For 13 crystals of space group I2_12_12_1 that contain tin, the table gives the lattice parameter a, density and lattice parameter b that PBEsol calculations in GPAW 26.7.0 yield.

| crystal | a (Å) | density (g/cm³) | b (Å) |
|---|---|---|---|
| BeSnTeC | 5.10 | 5.848 | 5.18 |
| GeSn2C | 5.56 | 6.383 | 5.71 |
| ZnSnAsP | 5.71 | 5.104 | 5.74 |
| ZnSnBiP | 5.88 | 6.404 | 6.04 |
| ZnSnSbP | 5.90 | 5.323 | 5.94 |
| MgSnAsP | 5.93 | 3.963 | 6.03 |
| CdSnAsP | 5.95 | 5.307 | 6.01 |
| SiSn | 5.96 | 4.591 | 5.97 |
| SiGeSn2 | 6.04 | 5.111 | 6.04 |
| ZnSnSbAs | 6.04 | 5.679 | 6.05 |
| GeSn | 6.11 | 5.581 | 6.11 |
| GeSn2Pb | 6.41 | 6.507 | 6.41 |
| SiGeSnN4 | 6.81 | 5.526 | 6.94 |

The smallest lattice parameter a belongs to BeSnTeC (5.10 Å), the largest lattice parameter a to SiGeSnN4 (6.81 Å). As a rule, the lattice parameter b is larger where the lattice parameter a is larger. Compare SiSn with ZnSnBiP: the lattice parameter a is 5.96 Å for SiSn and 5.88 Å for ZnSnBiP, while the lattice parameter b is 5.97 Å and 6.04 Å. So the crystal with the larger lattice parameter a here has the smaller lattice parameter b. If we average over the 3 crystals that contain silicon, we obtain a lattice parameter a of 6.27 Å. The remaining crystals give 5.86 Å. Steps down the group sometimes raise and sometimes lower the lattice parameter a, as the series ZnSnAsP 5.71 Å, ZnSnSbP 5.90 Å, ZnSnBiP 5.88 Å shows.